# The mean nearest-neighbour distance, density and band gap of crystals that contain bismuth

For 6 crystals that contain bismuth, we calculated the mean nearest-neighbour distance, density and band gap with PBEsol, using Quantum ESPRESSO 7.5. The results are collected in the table below.

| crystal | structure | mean nearest-neighbour distance (Å) | density (g/cm³) | band gap (eV) |
|---|---|---|---|---|
| BiCl3 | ReO3 type | 2.69 | 3.4 | 1.052 |
| Ca2ScBiO6 | P4/mmm | 2.16 | 5.2 | 0.215 |
| AlBBiAs | R3m | 2.25 | 6.1 | 0.270 |
| BaBiO3 | Fm-3m | 2.33 | 7.9 | 0.000 |
| TaPb2BiO6 | P4/mmm | 2.22 | 10.0 | 0.000 |
| AgPt2BiO4 | I4/mmm | 2.04 | 11.7 | 0.000 |

Broadly, where the density is higher, the band gap is smaller. AlBBiAs and Ca2ScBiO6 run against this pattern. AlBBiAs has the higher density (6.1 g/cm³ vs. 5.2 g/cm³), and still its band gap, 0.270 eV, is larger than the 0.215 eV found for Ca2ScBiO6. Calculations with PBEsol usually give band gaps below the measured values.